# Calculated lattice parameter c, maximum atomic spin moment, volume per atom and degree of spin polarisation near the Fermi level for crystals of the WC type that contain cobalt

Below you'll find lattice parameter c, maximum atomic spin moment, volume per atom and degree of spin polarisation near the Fermi level for 6 crystals of the WC type that contain cobalt. These are calculated values. I used VASP 6.6.1 with r2SCAN.

```
crystal,c (Å),max. spin moment of an atom (μB),volume per atom (Å³),degree of spin polarisation (%)
FeCo,4.31,2.81,11.475,75.0
CoPd,4.23,2.11,13.108,73.5
CoAg,4.61,1.98,14.384,45.6
CoCu,4.26,1.87,11.260,44.3
NbCo,4.25,1.35,14.432,32.8
TaCo,4.15,1.32,14.629,26.2
```

Volume per atom and degree of spin polarisation near the Fermi level tend to go opposite ways. Where the volume per atom is larger, the degree of spin polarisation near the Fermi level is usually lower. CoPd and CoCu go against this. CoPd has the larger volume per atom of the two (13.108 Å³ against 11.260 Å³), but its degree of spin polarisation near the Fermi level is higher: 73.5 % against 44.3 %.